# Surface energy and mean nearest-neighbour distance for films with (001) faces

For 15 films with (001) faces, the surface energy and mean nearest-neighbour distance were calculated with MEAM in LAMMPS 22 Jul 2025. The values are given below.

```
crystal      crystal structure    film  surface energy (J/m²)  mean nearest-neighbour distance (Å)
Ir(001)                    fcc  13.4 Å                  2.907                               2.7153
Rh(001)                    fcc  11.5 Å                  2.906                               2.6870
Mo(001)                    bcc   7.8 Å                  2.943                               2.7240
NiCu(001)                 C2/m   3.8 Å                  1.413                               2.4539
TiN(001)             rock salt  10.4 Å                  1.302                               2.0795
Fe3Ni2(001)               Immm  20.0 Å                  2.186                               2.4759
PtMo(001)                 Pmma  14.7 Å                  2.148                               2.7211
ZrAg(001)               P4/nmm  19.6 Å                  2.540                               2.9194
MgAl4(001)                C2/m  18.7 Å                  0.802                               2.8570
Al(001)                    fcc  14.1 Å                  0.848                               2.8600
Ni3Pt(001)                C2/m   8.5 Å                  1.701                               2.4801
Li(001)                    fcc   6.5 Å                  0.406                               3.0734
Zr(001)                    fcc   6.7 Å                  2.589                               3.1451
FeCo(001)                 Imma   4.0 Å                  2.381                               2.4185
Ti(001)                    fcc  16.2 Å                  2.482                               2.8638
```

The mean nearest-neighbour distance does not follow the surface energy in any clear way here.